Calculations with SevenNet-0 in SevenNet supply the volume per atom, formation energy and density of 7 crystals that contain cadmium, which the following table sets side by side.

| crystal | structure | volume per atom (Å³) | formation energy (eV/atom) | density (g/cm³) |
|---|---|---|---|---|
| MgCd3S4 | P2_1/m | 20.118 | -0.7255 | 5.053 |
| Zn2CdSeS2 | Imm2 | 23.203 | -0.7157 | 4.607 |
| CdCu2SnS4 | I-42m | 21.764 | -0.4221 | 4.639 |
| Cd2Pb3Te5 | C2/m | 32.751 | -0.3869 | 7.526 |
| Tl2CdSnTe4 | I-42m | 34.664 | -0.3433 | 6.888 |
| ZnCd2Te3 | P-3m1 | 27.249 | -0.2746 | 6.835 |
| Th8Cd3Cu | P422 | 29.120 | -0.0570 | 10.726 |

Between MgCd3S4, at -0.7255 eV/atom, and Th8Cd3Cu, at -0.0570 eV/atom, lie the formation energies of all the other crystals. Crystals with a higher density mostly have a higher formation energy as well.

With a density of 7.526 g/cm³, Cd2Pb3Te5 outranks ZnCd2Te3 at 6.835 g/cm³. Its formation energy, however, comes out lower: -0.3869 eV/atom for Cd2Pb3Te5 against -0.2746 eV/atom for ZnCd2Te3. Similar densities do not guarantee similar formation energies. Zn2CdSeS2 has 4.607 g/cm³ and -0.7157 eV/atom, while CdCu2SnS4 has 4.639 g/cm³ and -0.4221 eV/atom. Split the table in two: 3 crystals contain sulfur and average a formation energy of -0.6211 eV/atom, and the remaining ones average -0.2655 eV/atom.